## Comparing longitudinal speed of sound, Poisson's ratio, transverse speed of sound and bulk modulus across crystals of 5 elements

The table below lists the longitudinal speed of sound, Poisson's ratio, transverse speed of sound and bulk modulus of 14 crystals of 5 elements, all calculated with PBEsol in Quantum ESPRESSO 7.5.

<table>
<tr><th>crystal</th><th>structure</th><th>longitudinal speed of sound (km/s)</th><th>Poisson's ratio</th><th>transverse speed of sound (km/s)</th><th>bulk modulus (GPa)</th></tr>
<tr><td>ZrHfTiGeO8</td><td>I-4</td><td>6.490</td><td>0.393</td><td>2.724</td><td>221.22</td></tr>
<tr><td>Al2InSi3C3N3</td><td>P31m</td><td>9.438</td><td>0.233</td><td>5.567</td><td>197.87</td></tr>
<tr><td>BaSrZrTiO6</td><td>F-43m</td><td>7.286</td><td>0.259</td><td>4.155</td><td>173.53</td></tr>
<tr><td>Na2InH4ClO4</td><td>P4/nmm</td><td>4.122</td><td>0.319</td><td>2.127</td><td>30.49</td></tr>
<tr><td>AlIn2Si3C3N3</td><td>P31m</td><td>8.260</td><td>0.246</td><td>4.793</td><td>185.37</td></tr>
<tr><td>LaNbSiGeO8</td><td>I-4m2</td><td>6.847</td><td>0.363</td><td>3.174</td><td>173.60</td></tr>
<tr><td>ZnCd3TeSe2S</td><td>Amm2</td><td>3.638</td><td>0.354</td><td>1.729</td><td>50.84</td></tr>
<tr><td>CsRbLiInCl6</td><td>F-43m</td><td>3.445</td><td>0.269</td><td>1.938</td><td>24.03</td></tr>
<tr><td>BaSrTiSnO6</td><td>F-43m</td><td>6.968</td><td>0.249</td><td>4.029</td><td>168.40</td></tr>
<tr><td>Na2GaH4ClO4</td><td>P4/nmm</td><td>4.672</td><td>0.289</td><td>2.544</td><td>33.07</td></tr>
<tr><td>ZrHfSiGeO8</td><td>I-4</td><td>7.351</td><td>0.316</td><td>3.809</td><td>238.41</td></tr>
<tr><td>Na2ScH4ClO4</td><td>P4/nmm</td><td>4.749</td><td>0.317</td><td>2.460</td><td>30.17</td></tr>
<tr><td>AlCdCuHgSe4</td><td>I-4</td><td>3.824</td><td>0.349</td><td>1.841</td><td>61.27</td></tr>
<tr><td>NaLiTaNbO6</td><td>R3</td><td>5.844</td><td>0.242</td><td>3.409</td><td>109.15</td></tr>
</table>

Crystals with a higher Poisson's ratio mostly have a lower transverse speed of sound. This does not hold for LaNbSiGeO8 and CsRbLiInCl6, though: the Poisson's ratio of LaNbSiGeO8 is higher (0.363 compared with 0.269), yet its transverse speed of sound is higher than that of CsRbLiInCl6 (3.174 km/s compared with 1.938 km/s). Of all the crystals in the table, ZrHfTiGeO8 has the highest Poisson's ratio (0.393) and Al2InSi3C3N3 the lowest (0.233). On average, the Poisson's ratio is 0.357 for the 3 crystals that contain germanium and 0.284 for the rest. If we only looked at the Poisson's ratio, Na2InH4ClO4 and ZrHfSiGeO8 would seem alike (0.319 and 0.316), but the transverse speed of sound separates them clearly (2.127 km/s against 3.809 km/s).